## Single layers that contain sulfur: computed electron affinity and band gap

Below are the electron affinity and band gap of 6 single layers that contain sulfur. These were computed, not measured. We used HSE06 as run in VASP 6.6.1. A prior relaxation with PBE supplied the crystal structures.

```json
[
  {"crystal": "GeSn2S6", "electron affinity (eV)": 5.177, "band gap (eV)": 2.093},
  {"crystal": "Sb2SeS2", "electron affinity (eV)": 3.463, "band gap (eV)": 2.565},
  {"crystal": "Bi6Te6SeS2", "electron affinity (eV)": 4.483, "band gap (eV)": 1.486},
  {"crystal": "NbCoS4", "electron affinity (eV)": 4.908, "band gap (eV)": 1.198},
  {"crystal": "PtS2", "electron affinity (eV)": 4.396, "band gap (eV)": 2.639},
  {"crystal": "Ti2SeS3", "electron affinity (eV)": 5.551, "band gap (eV)": 1.308}
]
```

The largest band gap belonged to PtS2. It came to 2.639 eV. The smallest belonged to NbCoS4, at 1.198 eV. We saw a tendency in the table. Where the electron affinity was larger, the band gap was mostly smaller. GeSn2S6 went against this. Its electron affinity was larger than that of Bi6Te6SeS2 (5.177 eV against 4.483 eV). Yet its band gap was larger: 2.093 eV against 1.486 eV.